Calculations with PET-OMAD-S, carried out in UPET 0.3.1, provided the c-axis thermal expansion coefficient at 300 K, elastic constant C12 and maximum zone-centre phonon frequency without LO shift of the 9 crystals of space group P-3m1 given in the table.

| crystal | c-axis thermal expansion coefficient at 300 K (×10⁻⁶/K) | C12 (GPa) | max. phonon at Γ, no LO shift (cm⁻¹) |
|---|---|---|---|
| Si3Ge | -3.6 | 55.26 | 485.46 |
| TaMoC2 | 1.0 | 157.73 | 684.32 |
| SrZn2P2 | 2.0 | 33.48 | 311.02 |
| InAg2Au | 7.0 | 82.67 | 178.04 |
| Hf2TiC3 | 8.9 | 118.53 | 667.95 |
| ScIn2N3 | 9.9 | 111.86 | 567.12 |
| Sc2InN3 | 12.7 | 118.65 | 617.38 |
| CaMg2Bi2 | 27.1 | 22.66 | 231.10 |
| BaMg2Bi2 | 29.0 | 17.90 | 216.91 |

The highest maximum zone-centre phonon frequency without LO shift in the table is found for TaMoC2, at 684.32 cm⁻¹, and the lowest for InAg2Au, at 178.04 cm⁻¹. In general, a higher elastic constant C12 is accompanied by a higher maximum zone-centre phonon frequency without LO shift. One deviation from the trend is found when InAg2Au is compared with SrZn2P2: with a higher elastic constant C12 (82.67 GPa against 33.48 GPa), InAg2Au nevertheless has a maximum zone-centre phonon frequency without LO shift that is lower (178.04 cm⁻¹ against 311.02 cm⁻¹).